We calculate the effective hole mass and minimum direct gap of 10 crystals of three elements with LDA, running VASP, and collect the results in this table. The crystal structures come from an earlier relaxation with PBEsol. The formula alone fixes the mean atomic mass, so this column is not a calculated result.

| crystal | structure | hole mass (mₑ) | mean atomic mass (u) | minimum direct gap (eV) |
|---|---|---|---|---|
| Cd5Te4Se | I-4 | 0.12 | 115.14 | 0.5 |
| Al4SbAs3 | R3m | 0.25 | 56.81 | 0.7 |
| HfP2S6 | Fdd2 | 1.46 | 48.09 | 2.2 |
| AlInO3 | R3c | 2.76 | 37.96 | 2.4 |
| LuTaO4 | P-4m2 | 1.35 | 69.99 | 2.8 |
| La2Ti2O7 | Fd-3m | 0.64 | 44.14 | 2.8 |
| ScAlO3 | Imma | 1.26 | 23.99 | 3.4 |
| SrCaH4 | Pmc2_1 | 2.67 | 21.96 | 3.5 |
| Zr3HfO8 | Pm | 2.29 | 48.35 | 4.3 |
| Si3GeO8 | C2 | 2.40 | 23.74 | 4.5 |

The table's largest effective hole mass belongs to AlInO3 (2.76 mₑ), its smallest to Cd5Te4Se (0.12 mₑ). The effective hole mass and the mean atomic mass tend to move in opposite directions: a larger effective hole mass usually comes with a lower mean atomic mass. The tendency does not hold for Zr3HfO8 and ScAlO3. Although Zr3HfO8 has a larger effective hole mass (2.29 mₑ, against 1.26 mₑ for ScAlO3), its mean atomic mass of 48.35 u is higher than the 23.99 u of ScAlO3.